### Computed band gaps of selected crystals that contain nitrogen

We calculated the band gaps of 8 crystals that contain nitrogen with PBE in CP2K, and the table summarizes the results. Structural relaxation was done beforehand with PBEsol. The mean atomic mass in the table is not a result of the calculations. It follows directly from the formula.

| crystal | structure | mean atomic mass (u) | band gap (eV) |
|---|---|---|---|
| GaAlN2 | Cm | 31.18 | 2.95 |
| Al4InN5 | R-3m | 29.28 | 2.88 |
| Si3C3N8 | P-6 | 16.60 | 2.37 |
| Al5In2N7 | I-4m2 | 33.04 | 1.78 |
| CrW7N8 | P3m1 | 90.68 | 0.00 |
| Zr5CN4 | R-3m | 52.42 | 0.00 |
| Zr5C2N3 | R-3m | 52.22 | 0.00 |
| Hf2Ti3N5 | R-3m | 57.06 | 0.00 |

The mean atomic mass and the band gap tend to move in opposite directions here: a higher mean atomic mass usually comes with a smaller band gap. The trend does not hold for GaAlN2 and Si3C3N8. The mean atomic mass is 31.18 u for GaAlN2 and 16.60 u for Si3C3N8, while the band gap is 2.95 eV and 2.37 eV respectively, so the band gap of GaAlN2 is larger. The mean band gap is 2.54 eV for the 3 crystals that contain aluminium and 0.47 eV for all others.